### Lattice parameter a, density and Fermi velocity of crystals of space group P3m1 that contain bromine

VASP 6.6.1 calculations at the rev-vdW-DF2 level were carried out for 6 crystals of space group P3m1 that contain bromine, and the resulting lattice parameter a, density and Fermi velocity are tabulated below.

| crystal | a (Å) | density (g/cm³) | mean Fermi velocity (×10⁵ m/s) |
|---|---|---|---|
| SiSbBr | 3.989 | 4.8 | 4.5 |
| Mn2PBr | 3.870 | 4.3 | 1.8 |
| CrAsBr | 3.635 | 5.3 | 1.9 |
| Fe2PBr | 3.555 | 4.9 | 0.8 |
| Co2PBr | 3.499 | 5.3 | 2.5 |
| AuBBrN | 3.436 | 7.7 | 2.0 |

- The lattice parameter a is mostly smaller where the density is higher.
- This tendency is not followed by SiSbBr and Mn2PBr. Although SiSbBr has the higher density (4.8 g/cm³ against 4.3 g/cm³), its lattice parameter a is larger (3.989 Å against 3.870 Å).
- Among the crystals listed, SiSbBr has the largest lattice parameter a, at 3.989 Å, and AuBBrN the smallest, at 3.436 Å.